Below you will find 13 point defects in crystals that contain lead. Their outward shift of the neighbours, defect formation energy, density of states near the Fermi level and maximum shift of a host atom were computed with PBEsol in VASP 6.6.1.

```
crystal     crystal structure                                             defect  mean outward shift of neighbours (Å)  defect formation energy (eV)  DOS within 0.4 eV of the Fermi level (states/eV per atom)  max. shift of a host atom (Å)
Si4Ge5Pb                  R3m  Pb-on-Si antisite (site 4 of 4), cell of 30 atoms                                  0.23                         0.791                                                       0.14                           0.23
CdPbTe2                  R-3m                Pb-on-Cd antisite, cell of 28 atoms                                  0.13                        −0.159                                                       0.14                           0.15
MgPbSeC                   R3m                 Se-on-C antisite, cell of 28 atoms                                  0.33                        −5.325                                                       0.23                           0.40
Na2CdPb                 F-43m                Pb-on-Cd antisite, cell of 32 atoms                                  0.09                         0.345                                                       0.26                           0.13
TiNbPb2O6              P4/mmm         O vacancy (next to 2 Nb), cell of 29 atoms                                  0.06                         5.280                                                       0.29                           0.18
Li3Pb                   Fm-3m                Li-on-Pb antisite, cell of 32 atoms                                  0.10                         1.564                                                       0.31                           0.12
Au2PbP2                  Cmcm         Au vacancy (2-fold site), cell of 29 atoms                                 −0.20                         1.074                                                       0.32                           0.21
SiPb3C2                     –                Si vacancy, sheet, cell of 23 atoms                                  0.11                         2.205                                                       0.36                           2.05
Na2Li4HgPb             P4/mmm                Li-on-Hg antisite, cell of 32 atoms                                  0.08                         1.026                                                       0.39                           0.13
Pb5Sb                     R32                Pb-on-Sb antisite, cell of 24 atoms                                  0.03                        −0.007                                                       0.55                           0.04
Y5Pb3                P6_3/mcm                       Pb vacancy, cell of 31 atoms                                 −0.01                         3.299                                                       0.80                           0.09
Zr3Hf2Pb                P-6m2                       Pb vacancy, cell of 23 atoms                                 −0.01                         1.703                                                       1.01                           0.46
Nb3Pb                   Pm-3n                       Pb vacancy, cell of 31 atoms                                 −0.09                         3.657                                                       1.20                           0.09
```

Among these crystals, the Se-on-C antisite in MgPbSeC has the largest outward shift of the neighbours (0.33 Å) and the Au vacancy in Au2PbP2 the smallest (−0.20 Å). On the whole, a higher density of states near the Fermi level goes with a smaller outward shift of the neighbours in this table. Expect some exceptions. Compare the Si vacancy in SiPb3C2 with the O vacancy in TiNbPb2O6: the Si vacancy in SiPb3C2 has a higher density of states near the Fermi level (0.36 states/eV per atom versus 0.29 states/eV per atom), and still its outward shift of the neighbours of 0.11 Å is larger than the 0.06 Å of the O vacancy in TiNbPb2O6. The defect energies are for neutral defects, with atoms exchanged with the pure elements.